Using PBEsol in VASP 6.6.1, we obtained the elastic constant C44 and lattice parameter a of 16 crystals with the cubic Laves structure. The table shows them.

| crystal | C44 (GPa) | a (Å) |
|---|---|---|
| ScFe2 | 82 | 6.840 |
| V2W | 96 | 6.923 |
| MgCu2 | 60 | 6.942 |
| LuNi2 | 74 | 6.971 |
| CaNi2 | 54 | 7.071 |
| ThCo2 | 52 | 7.116 |
| NaCu2 | 41 | 7.125 |
| HfIr2 | 165 | 7.320 |
| CaIr2 | 84 | 7.491 |
| CaPt2 | 80 | 7.603 |
| CaPd2 | 53 | 7.607 |
| BaRh2 | 38 | 7.761 |
| HfCd2 | 51 | 7.853 |
| ZrCd2 | 49 | 7.901 |
| Au2Bi | 33 | 7.941 |
| Au2Pb | 27 | 7.951 |

The lattice parameter a largely runs against the elastic constant C44. Crystals with a higher elastic constant C44 mostly show a smaller lattice parameter a. HfIr2 and MgCu2 go against this trend. The elastic constant C44 of HfIr2 is higher (165 GPa against 60 GPa). Yet its lattice parameter a is larger: 7.320 Å against 6.942 Å. The elastic constant C44 is highest for HfIr2, at 165 GPa, and lowest for Au2Pb, at 27 GPa.